The band gaps shown here were calculated for 11 crystals that contain indium with SIESTA 5.4.2 at the PBEsol+D3(BJ) level. The geometries come from a prior relaxation with PBE. The mean atomic mass needs no calculation, since it follows from each formula.

| crystal | structure | mean atomic mass (u) | band gap (eV) |
|---|---|---|---|
| GaIn2Sb2As | Pm | 102.97 | 0.0 |
| GaInO3 | C2/m | 46.51 | 1.3 |
| GaInSbAs | P3m1 | 95.31 | 0.0 |
| AlIn2Sb2As | Pm | 95.84 | 0.0 |
| GaInAsP | R3m | 72.61 | 0.2 |
| GaIn2SbAs2 | Imm2 | 95.16 | 0.0 |
| In4P3N | R3m | 70.78 | 0.0 |
| GaInP2 | R3m | 61.62 | 0.6 |
| GaInO3 | Cm | 46.51 | 0.9 |
| Ga3InO6 | R3 | 42.00 | 1.7 |
| GaInAsP | Pmn2_1 | 72.61 | 0.3 |

- The mean band gap is 1.3 eV among the 3 crystals that contain oxygen and 0.1 eV among the others.
- For most crystals, the higher the mean atomic mass, the smaller the band gap.
- GaInAsP (R3m) and In4P3N go against this. GaInAsP (R3m) has the higher mean atomic mass (72.61 u against 70.78 u), yet its band gap, 0.2 eV, is larger than that of In4P3N, 0.0 eV.